The table lists effective electron mass and band gap for 7 crystals that contain lead, calculated with PBEsol in FLEUR. The crystal structures used here had been relaxed with PBE.

```
crystal,structure,electron mass (mₑ),band gap (eV)
PbSe,rock salt,0.1,0.4
Pb3SeS2,I4/mmm,0.1,0.3
HfPbO3,cubic perovskite,0.3,2.3
Ca2PbCl6,P-3m1,0.8,3.9
CsPbI2Cl,Pmmm,0.8,2.3
GePbI4,C2/m,0.4,1.0
Tl2SnPbI6,P4/m,0.2,1.0
```

Effective electron mass and band gap tend to rise together: where effective electron mass is larger, band gap is usually larger. An exception: GePbI4 has a larger effective electron mass than HfPbO3 (0.4 mₑ, 0.3 mₑ), while its band gap of 1.0 eV is smaller than the 2.3 eV of HfPbO3. Band gaps calculated with PBEsol usually fall short of measured band gaps.